Fermi velocity and density of states near the Fermi level in crystals of space group P3m1 that contain tellurium

The table below lists the Fermi velocity and density of states near the Fermi level of 6 crystals of space group P3m1 that contain tellurium, all calculated with r2SCAN in GPAW 26.7.0. The atomic positions and cell shapes come from an earlier relaxation with PBE+D3(BJ), a different method from the one used for the values themselves.

| crystal | mean Fermi velocity (×10⁵ m/s) | DOS within 0.2 eV of the Fermi level (states/eV per atom) |
|---|---|---|
| AuBiTe2 | 3.20 | 0.227 |
| HfTeS | 3.52 | 0.148 |
| ZrTeSe | 3.94 | 0.181 |
| TiTeSe | 3.94 | 0.355 |
| PtTeSe | 5.26 | 0.300 |
| SnTeSe | 6.63 | 0.448 |

The density of states near the Fermi level ranges from 0.148 states/eV per atom for HfTeS up to 0.448 states/eV per atom for SnTeSe. The Fermi velocity and the density of states near the Fermi level are broadly linked, in that crystals with a higher Fermi velocity mostly show a higher density of states near the Fermi level. The tendency does not hold everywhere. Compared with AuBiTe2, HfTeS has a higher Fermi velocity (3.52 ×10⁵ m/s against 3.20 ×10⁵ m/s) but a lower density of states near the Fermi level (0.148 states/eV per atom against 0.227 states/eV per atom).